### Change in volume per atom and gap between filled and empty levels for a set of point defects in crystals that contain caesium

The following table summarises the change in volume per atom and gap between filled and empty levels of 13 point defects in crystals that contain caesium, each calculated with PBEsol as implemented in GPAW.

```
crystal,crystal structure,defect,change in volume (%),gap between filled and empty levels (eV)
CsICl2,R-3m,"S-doped, cell of 32 atoms",-1.4,0.00
CsBrF4,Immm,"S-doped, cell of 24 atoms",-1.0,1.30
CsI,rock salt,"Br-doped, cell of 32 atoms",-1.0,3.90
CsSi,I4_1/acd,"K-doped, cell of 32 atoms",-1.0,1.10
CsH,rock salt,"Rb-doped, cell of 54 atoms",-0.6,2.06
CsRbIBr,P4/mmm,25% Te,-0.2,0.00
Cs2LiInCl4,P4mm,"S-doped, cell of 32 atoms",-0.1,0.00
Cs2PtH6,Fm-3m,"Cr-doped, cell of 36 atoms",-0.1,0.00
CsBr,CsCl type,"Se-doped, cell of 32 atoms",0.1,0.00
Cs2PdF6,Fm-3m,"Pt-doped, cell of 36 atoms",0.2,1.61
CsLaS2,R-3m,"P-doped, cell of 28 atoms",0.6,0.02
Cs2GeF6,Fm-3m,"Sn-doped, cell of 36 atoms",1.4,5.97
CsKH2F4,I422,"Ba-doped, cell of 32 atoms",7.1,0.00
```

No clear trend links the change in volume per atom to the gap between filled and empty levels in this table.